Calculated volume per atom and density of crystals that contain titanium

Calculations with PBE in VASP gave volume per atom and density for 18 crystals that contain titanium. The results are listed below. The mean atomic mass follows directly from the formula. It was not calculated. Volumes from PBE are usually slightly too large. So the densities are slightly too low.

\begin{tabular}{lrrrr}
\hline
crystal & structure & mean atomic mass (u) & volume per atom (Å³) & density (g/cm³) \\
\hline
BaTiTe3 & Pm & 113.60 & 33.340 & 5.66 \\
TiRu2W & P4/mmm & 108.46 & 14.705 & 12.25 \\
Ti2CdHg & Heusler & 102.18 & 18.899 & 8.98 \\
Ti2Ni2PtSi & P2\_1/m & 72.71 & 14.060 & 8.59 \\
TiFe6Ge6 & P6/mmm & 62.98 & 13.505 & 7.74 \\
CaTi2PbTeO5 & Amm2 & 55.06 & 17.615 & 5.19 \\
CsTi2BiO6 & P4/mmm & 53.36 & 12.826 & 6.91 \\
TiAl2Mo & P3m1 & 49.45 & 16.241 & 5.06 \\
TiNbSi2 & Cmmm & 49.24 & 15.317 & 5.34 \\
TiNb2MoN4 & P-3m1 & 48.21 & 10.438 & 7.67 \\
BaSrTiNbO6 & F-43m & 46.17 & 13.373 & 5.73 \\
Ti2AgSbO6 & R3 & 42.14 & 13.694 & 5.11 \\
Ti4Si7Ge & C2 & 38.39 & 14.405 & 4.43 \\
ZrTiGe2O6 & R3m & 38.03 & 13.663 & 4.62 \\
Ti3C2 & P6\_3/mmc & 33.52 & 12.401 & 4.49 \\
Ti4CN3 & Cmmm & 30.69 & 9.732 & 5.24 \\
Ti3VO8 & P-4m2 & 26.88 & 11.512 & 3.88 \\
ZrTi3B8 & P6/mmm & 26.78 & 9.042 & 4.92 \\
\hline
\end{tabular}

Crystals with a higher mean atomic mass mostly have a larger volume per atom as well. CsTi2BiO6 and Ti4Si7Ge break the trend. The mean atomic mass is higher for CsTi2BiO6 (53.36 u) than for Ti4Si7Ge (38.39 u). The volume per atom is smaller for CsTi2BiO6 (12.826 Å³) than for Ti4Si7Ge (14.405 Å³). BaTiTe3 has the largest volume per atom in the table, 33.340 Å³. The smallest volume per atom belongs to ZrTi3B8, with 9.042 Å³.